Table of band gap and formation energy, crystals of space group P4/m that contain oxygen

The table below lists band gap and formation energy for 10 crystals of space group P4/m that contain oxygen, calculated with PBEsol in GPAW 26.7.0.

\begin{tabular}{lrr}
\hline
crystal & band gap (eV) & formation energy (eV/atom) \\
\hline
Sr4ZrHf3O12 & 3.95 & -3.40 \\
Sr4Zr3HfO12 & 3.76 & -3.39 \\
Sr2ZrHfO6 & 3.42 & -3.39 \\
Sr2ZrTiO6 & 2.37 & -3.28 \\
Sr2ZrNbO6 & 0.00 & -3.14 \\
Sr2TiSnO6 & 2.65 & -2.76 \\
Na2TaNbO6 & 1.92 & -2.62 \\
Sr2NbSnO6 & 0.00 & -2.58 \\
ZrNbPb2O6 & 0.00 & -2.28 \\
HfSnPb2O6 & 2.26 & -2.01 \\
\hline
\end{tabular}

Sorting by band gap roughly reverses the order by formation energy, with a larger band gap usually meaning a lower formation energy. HfSnPb2O6 goes against this: its band gap is larger than that of Sr2ZrNbO6 (2.26 eV against 0.00 eV), yet its formation energy is higher (−2.01 eV/atom against −3.14 eV/atom). For the 7 entries that contain strontium, the average formation energy comes to −3.13 eV/atom, and for the remainder to −2.30 eV/atom. As a rule, band gaps calculated with PBEsol come out smaller than measured.